The Young's modulus and volume per atom of crystals that contain tin

The following table lists 12 crystals that contain tin together with their Young's modulus and volume per atom, values that were obtained from PBE calculations carried out in CP2K 2026.2. Whereas the other quantities were calculated, the mean atomic mass is obtained directly from the formula of each crystal.

| crystal | structure | mean atomic mass (u) | Young's modulus (GPa) | volume per atom (Å³) |
|---|---|---|---|---|
| Sr2TiSnO6 | Fm-3m | 44 | 228.07 | 13.2 |
| SnO2 | Pbcn | 50 | 194.90 | 12.6 |
| Si3Sn | Fmm2 | 51 | 92.54 | 25.3 |
| Si6Ge5Sn | P31m | 54 | 125.04 | 23.0 |
| Si5GeSn2 | Pm | 56 | 113.42 | 24.4 |
| TiSnPb2O6 | Fm-3m | 68 | 161.49 | 13.5 |
| Si2Ge3Sn3 | Cm | 79 | 85.96 | 27.7 |
| Cs2Sn4Br5Cl5 | Cm | 82 | 12.04 | 36.3 |
| SiSn3 | P-4m2 | 96 | 65.60 | 32.4 |
| SiSnPb | Cm | 118 | 57.89 | 33.2 |
| Sn3PbTe4 | Pm-3m | 134 | 65.91 | 33.7 |
| SnPbTe2 | P4/mmm | 145 | 64.03 | 34.4 |

Broadly speaking, the Young's modulus falls as the volume per atom rises in this set, so that crystals with a larger volume per atom mostly show a lower Young's modulus. The comparison between Sr2TiSnO6 and SnO2 does not fit this picture. The volume per atom of Sr2TiSnO6 is 13.2 Å³, larger than the 12.6 Å³ of SnO2, but the Young's modulus of Sr2TiSnO6 is higher, at 228.07 GPa compared with 194.90 GPa. The highest Young's modulus in the table is found for Sr2TiSnO6, namely 228.07 GPa, and the lowest for Cs2Sn4Br5Cl5, namely 12.04 GPa. The 3 crystals that contain oxygen have a mean Young's modulus of 194.82 GPa, while the remaining ones have a mean of 75.83 GPa.